Formation energy and shear modulus for a set of crystals that contain silicon

For 8 crystals that contain silicon we calculated the formation energy and shear modulus with PET-OMat-S, using UPET 0.3.1, and collected the results in the table below.

\begin{tabular}{lrrr}
\hline
crystal & structure & formation energy (eV/atom) & shear modulus (GPa) \\
\hline
Si5Sn2Pb & Pm & 0.2034 & 34.93 \\
NiIrRu2Si8 & P2/m & -0.3690 & 44.12 \\
Si7GeSn2C2 & Cm & 0.3278 & 45.76 \\
CoPtSi2 & Pmm2 & -0.4863 & 66.49 \\
Ni3IrSi4 & Cc & -0.5439 & 69.10 \\
SiGe6C3 & Cm & 0.4231 & 75.59 \\
Si3GeC2 & Cc & 0.1102 & 113.01 \\
AlW6SiC4 & P-6m2 & 0.1014 & 114.59 \\
\hline
\end{tabular}

The highest formation energy here is that of SiGe6C3, 0.4231 eV/atom, and the lowest is that of Ni3IrSi4, −0.5439 eV/atom. In this table the shear modulus and the formation energy show no clear relation.